Table of lattice parameter a and Poisson's ratio for crystals of space group Pm-3m that contain oxygen

The table lists 10 crystals of space group Pm-3m that contain oxygen with their lattice parameter a and Poisson's ratio. All values were calculated with SevenNet-l3i5 in SevenNet.

| crystal | a (Å) | Poisson's ratio |
|---|---|---|
| Sr3MgO | 5.376 | 0.2647 |
| Ba3PbO | 5.556 | 0.3179 |
| ZnCu3O4 | 4.257 | 0.3690 |
| Sr3PbO | 5.220 | 0.2492 |
| Zn3CuO4 | 4.310 | 0.3549 |
| Ca3PbO | 4.881 | 0.2690 |
| Fe3NiO4 | 4.367 | 0.3748 |
| Mg3CdO4 | 4.448 | 0.2940 |
| Zn3CdO4 | 4.478 | 0.3477 |
| Sc3ZnO | 4.383 | 0.3126 |

Of all crystals here, Fe3NiO4 has the highest Poisson's ratio. Its value is 0.3748. The lowest Poisson's ratio belongs to Sr3PbO, with 0.2492. The lattice parameter a and the Poisson's ratio tend to move in opposite ways. A larger lattice parameter a usually comes with a lower Poisson's ratio. Ca3PbO and Ba3PbO are a counterexample. With 5.556 Å against 4.881 Å, Ba3PbO has the larger lattice parameter a. But its Poisson's ratio is higher: 0.3179, against 0.2690 for Ca3PbO.